For 7 crystals of space group C2/m, the maximum atomic spin moment, degree of spin polarisation near the Fermi level and density of states near the Fermi level were calculated with r2SCAN+rVV10, using VASP, and are given below. All crystals were taken in structures that had already been relaxed with PBEsol.

| crystal | max. spin moment of an atom (μB) | degree of spin polarisation (%) | DOS within 0.2 eV of the Fermi level (states/eV per atom) |
|---|---|---|---|
| Co6Pd | 1.95 | 67.75 | 0.818 |
| Co3Ni2 | 1.90 | 64.54 | 0.759 |
| Co3Pt2 | 2.04 | 59.57 | 0.708 |
| Fe3Se4 | 1.71 | 16.03 | 0.521 |
| Fe3S4 | 1.13 | 13.82 | 0.455 |
| Sr2TaRuO6 | 0.80 | 99.85 | 0.318 |
| Sr2NbRuO6 | 0.82 | 99.87 | 0.298 |

Crystals with a higher density of states near the Fermi level mostly had a larger maximum atomic spin moment as well. One counterexample was Co6Pd, whose density of states near the Fermi level of 0.818 states/eV per atom was higher than that of Co3Pt2, at 0.708 states/eV per atom. Its maximum atomic spin moment, 1.95 μB, was nevertheless smaller than the 2.04 μB found for Co3Pt2.